Calculated values of distance to the site's neighbours, change in volume per atom and maximum gap near the Fermi level are reported here for 14 point defects in crystals that contain oxygen. All calculations used r2SCAN+D3(BJ)-ATM as implemented in the unnamed code.

```
crystal,crystal structure,defect,mean distance to neighbours (Å),change in volume (%),max. gap near the Fermi level (eV)
CaO,rock salt,"Si-doped, cell of 32 atoms",2.65,6.1,1.3
SrSiO3,cubic perovskite,"Y-doped, cell of 40 atoms",2.54,1.7,3.7
Y2O3,Ia-3,"Si-doped, cell of 40 atoms",2.51,2.3,2.1
SiO2,I-42d,"Ge-doped, cell of 24 atoms",2.41,4.0,2.5
MgZn2O3,Pmm2,12.5% Ag,2.20,2.5,1.3
NbAlO4,C2/m,"S-doped, cell of 48 atoms",2.20,2.5,3.2
MgWO4,P2/c,"In-doped, cell of 24 atoms",2.16,3.0,3.6
Mg5ZnO6,Amm2,"In-doped, cell of 48 atoms",2.14,2.4,2.3
YAlO3,Pnma,"Sn-doped, cell of 40 atoms",2.14,5.0,4.4
ZnAg2SiO4,Pc,"In-doped, cell of 32 atoms",2.06,2.8,0.8
LaTaO4,Cmc2_1,"Nb-doped, cell of 24 atoms",1.99,0.0,3.7
LiNbO3,R-3,"Ru-doped, cell of 40 atoms",1.96,-0.9,1.8
In2Si2O7,Fd-3m,"Sb-doped, cell of 44 atoms",1.96,4.2,2.3
GaInO3,P6_3/mmc,7.14% Al,1.87,-0.4,2.3
```

The maximum gap near the Fermi level ranges from 0.8 eV for In-doped ZnAg2SiO4 to 4.4 eV for Sn-doped YAlO3. Sorting the entries by maximum gap near the Fermi level does not produce any clear trend in change in volume per atom. The 3 crystals that contain zinc have a mean maximum gap near the Fermi level of 1.5 eV. For the others the mean is 2.8 eV.